The 14 crystals of space group R-3m in the table come with their volume per atom, maximum zone-centre phonon frequency without LO shift and Fermi velocity. These are PBEsol results from SIESTA 5.4.2.

```
crystal	volume per atom (Å³)	max. phonon at Γ, no LO shift (cm⁻¹)	mean Fermi velocity (×10⁵ m/s)
CdGeN2	16.10	873.74	2.7
LiVO2	8.25	616.23	2.9
CaSi2	21.95	421.98	4.2
SrSi2	24.40	405.39	4.6
NiAg	13.57	263.74	3.2
TiCu	13.84	261.79	3.4
ZnAu3	16.47	217.88	10.7
ZnNiSe2	16.42	216.86	5.1
ZnAg3	16.05	209.63	12.1
Zn2TeSe	20.88	186.66	6.2
Ag	16.91	160.45	13.5
GaAuTe2	23.99	144.62	8.6
Au	17.32	131.98	13.1
ZnPbTe2	28.28	117.57	5.9
```

The Fermi velocity and the maximum zone-centre phonon frequency without LO shift tend to move in opposite directions. Compare ZnAg3 (Fermi velocity 12.1 ×10⁵ m/s, maximum zone-centre phonon frequency without LO shift 209.63 cm⁻¹) with ZnPbTe2 (Fermi velocity 5.9 ×10⁵ m/s, maximum zone-centre phonon frequency without LO shift 117.57 cm⁻¹). Here the crystal with the higher Fermi velocity has the higher maximum zone-centre phonon frequency without LO shift. The 3 crystals that contain tellurium have a mean maximum zone-centre phonon frequency without LO shift of 149.62 cm⁻¹. The others average 343.61 cm⁻¹.